Listed here are 18 crystals of space group Cmmm together with their volume per atom and density. The values were computed with PBE in VASP.

```
crystal    volume per atom (Å³)  density (g/cm³)
TaRuGe3                   18.63             8.91
Sn3C5                     21.60             4.00
ZnCdSe4S2                 24.90             4.65
NiGe                      13.22             8.25
SmZn3I2                   29.19             5.69
Si2N                      11.36             3.42
Mg2ZnTeS2                 22.36             3.78
Na3Cl2                    25.26             1.84
CdCoCl4                   23.25             3.73
TaW                       17.06            17.75
AgPbCl3                   36.27             3.86
Zr3W                      21.83             8.70
HfCl2F2                   23.25             4.11
Mg4Cd                     24.53             2.84
WMo3Ge8                   15.41             9.45
Al5Ni                     14.98             3.58
TiClF                     21.57             2.63
Al3BSb2                   21.63             4.29
```

Of all entries, AgPbCl3 has the largest volume per atom (36.27 Å³) and Si2N the smallest (11.36 Å³). In this table the volume per atom and the density show no clear relation. Density depends on two quantities only, the mean atomic mass and the volume per atom. Their ratio, in u/Å³, times 1.6605 gives g/cm³. The mean volume per atom is 15.75 Å³ among the 3 crystals that contain germanium and 22.60 Å³ among the remainder.